A table of calculated longitudinal speed of sound and transverse speed of sound for crystals of space group Imma

Calculations with MACE-MPA-0 in MACE gave the longitudinal speed of sound and transverse speed of sound for 16 crystals of space group Imma, which are tabulated below.

```
crystal    longitudinal speed of sound (km/s)  transverse speed of sound (km/s)
ScAlO3                                  8.576                             4.655
MgZnSiO4                                8.104                             4.497
HfNbC2                                  7.406                             4.361
MgSi2O4                                 6.983                             3.617
TiSnO3                                  6.606                             3.471
Y2NbBiO7                                6.273                             3.406
ZnCdSiO4                                6.260                             2.935
MgZnSiS4                                6.101                             2.984
Hf2SiN4                                 6.087                             3.243
AlCuW                                   5.525                             2.898
Sr2ZrHfP4                               5.286                             3.074
MgZnGeS4                                5.180                             2.364
ScHfAlGa                                4.865                             2.837
HfSnS4                                  3.883                             2.197
Sr3SiS                                  3.550                             1.605
ZrSnSe4                                 2.932                             1.659
```

The longitudinal speed of sound ranged from 2.932 km/s for ZrSnSe4 to 8.576 km/s for ScAlO3. The data showed a general tendency for the transverse speed of sound to be higher where the longitudinal speed of sound was higher. The tendency did not hold for ZnCdSiO4 compared with Hf2SiN4: with a higher longitudinal speed of sound (6.260 km/s against 6.087 km/s), ZnCdSiO4 had a lower transverse speed of sound, 2.935 km/s against 3.243 km/s. A mean longitudinal speed of sound of 7.134 km/s was found for the 6 crystals that contain oxygen, and one of 5.082 km/s for the rest.